# Results for crystals of three elements: electronic permittivity, minimum direct gap and volume per atom

The table below lists the electronic permittivity, minimum direct gap and volume per atom of 10 crystals of three elements, calculated with PBE+D3(BJ) in the unnamed code.

| crystal | structure | electronic relative permittivity | minimum direct gap (eV) | volume per atom (Å³) |
|---|---|---|---|---|
| ZnHgI4 | P-4m2 | 5.4 | 1.6 | 37.7 |
| Au2IBr | I4_1md | 5.7 | 1.9 | 30.9 |
| BiSI | Pnma | 10.4 | 1.8 | 29.9 |
| LuYCl6 | C2 | 3.0 | 4.7 | 29.5 |
| LiAsBr4 | C2/m | 5.4 | 2.2 | 26.2 |
| AlCuS2 | R-3m | 7.0 | 2.0 | 18.2 |
| W4SeS7 | R3m | 12.0 | 1.6 | 17.7 |
| HfNCl | R-3m | 5.2 | 2.5 | 17.0 |
| LiAsF4 | C2/m | 2.7 | 3.2 | 13.1 |
| GaAlN2 | P4/mmm | 6.5 | 2.3 | 8.9 |

Averaged over the 3 crystals that contain iodine, the minimum direct gap is 1.8 eV. The remaining crystals average 2.6 eV. Crystals with a higher electronic permittivity tend to have a smaller minimum direct gap, although the trend is not perfect. The trend does not hold everywhere. Compare AlCuS2 and ZnHgI4, with an electronic permittivity of 7.0 and 5.4 respectively. Although AlCuS2 has the higher electronic permittivity, its minimum direct gap of 2.0 eV is larger than the 1.6 eV found for ZnHgI4.